Calculations with MACE-MPA-0 in MACE 0.3.16 gave the surface energy and mean nearest-neighbour distance of the 12 films that contain thallium in this table.

| crystal | crystal structure | film | surface energy (J/m²) | mean nearest-neighbour distance (Å) |
|---|---|---|---|---|
| Tl2CO(11-20) | P3m1 | 7.7 Å | 0.526 | 2.223 |
| Cs2TlFeF6(110) | Fm-3m | 9.9 Å | 0.280 | 2.247 |
| TlPbI3(110) | Cmcm | 8.7 Å | 0.102 | 3.151 |
| Tl3ICl2(11-20) | P-6m2 | 9.2 Å | 0.105 | 3.067 |
| TiTl2As2S6(10-10) | P-3 | 11.4 Å | 0.208 | 2.408 |
| Cs4TlCl5(110) | I4 | 15.1 Å | 0.208 | 3.309 |
| ErTlTeSe(11-20) | R3m | 4.3 Å | 0.319 | 2.918 |
| TlAgTe(010) | Pnma | 4.8 Å | 0.144 | 2.879 |
| NaTl(110) | CsCl type | 16.3 Å | 0.255 | 3.360 |
| Tl3AsSe3(11-20) | R3m | 4.9 Å | 0.142 | 2.669 |
| GdTl3(111) | Cu3Au type | 5.5 Å | 0.525 | 3.277 |
| TlSe(101) | I4/mcm | 5.4 Å | 0.159 | 2.827 |

Here the mean nearest-neighbour distance does not follow the surface energy in any clear pattern. The highest surface energy belongs to Tl2CO(11-20), at 0.526 J/m², and the lowest surface energy to TlPbI3(110), at 0.102 J/m². Tl2CO(11-20) and GdTl3(111) have nearly the same surface energy (0.526 J/m² and 0.525 J/m²), but their mean nearest-neighbour distance differs clearly: 2.223 Å against 3.277 Å.